This table summarises the maximum shift of a host atom and defect formation energy of 19 hydrogen interstitials. The values are not measured but were calculated with PET-OMAD-S in UPET.

| crystal | crystal structure | defect | max. shift of a host atom (Å) | defect formation energy (eV) |
|---|---|---|---|---|
| B3AsN2 | Imm2 | H interstitial, cell of 31 atoms | 0.6 | 1.91 |
| HfW5N6 | P-31m | H interstitial, cell of 37 atoms | 0.1 | 1.59 |
| Si3Ge | Cm | H interstitial, cell of 25 atoms | 0.4 | 1.27 |
| WSi2 | I4/mmm | H interstitial, cell of 28 atoms | 0.2 | 1.17 |
| Si3Ge2Sn | Imm2 | H interstitial, cell of 31 atoms | 0.6 | 1.03 |
| CuP2 | P2_1/c | H interstitial, cell of 25 atoms | 0.3 | 0.97 |
| Hf2Ta3C5 | R-3m | H interstitial, cell of 31 atoms | 0.1 | 0.96 |
| Zr2CS | P6_3/mmc | H interstitial, cell of 33 atoms | 0.2 | 0.77 |
| InN | I4/mmm | H interstitial, −0.75% biaxial strain in the (001) plane, cell of 33 atoms | 0.3 | 0.48 |
| LiHg | CsCl type | H interstitial, cell of 33 atoms | 0.3 | 0.43 |
| CuAu2 | P-3m1 | H interstitial, cell of 28 atoms | 0.1 | 0.36 |
| AlRu | CsCl type | H interstitial, cell of 33 atoms | 0.1 | 0.18 |
| Ni2SiGe | Pmm2 | H interstitial, cell of 33 atoms | 0.3 | 0.13 |
| Nb2AlC | P6_3/mmc | H interstitial, cell of 33 atoms | 0.1 | 0.01 |
| BaSi2 | CdI2 type | H interstitial, cell of 28 atoms | 0.1 | 0.00 |
| HfZn2 | cubic Laves | H interstitial, cell of 25 atoms | 0.1 | −0.21 |
| Nb | bcc | H interstitial, cell of 33 atoms | 0.1 | −0.39 |
| Ti3Au | Pm-3n | H interstitial, cell of 33 atoms | 0.1 | −0.51 |
| Ti | fcc | H interstitial, cell of 28 atoms | 0.0 | −0.81 |

In general, the maximum shift of a host atom increases with the defect formation energy, although the correspondence is not strict. The H interstitial in HfW5N6 departs from this trend. Its defect formation energy is higher than that of the H interstitial in Ni2SiGe (1.59 eV against 0.13 eV), yet its maximum shift of a host atom is smaller (0.1 Å against 0.3 Å).

The energies quoted refer to neutral defects and to exchange of atoms with the pure elements.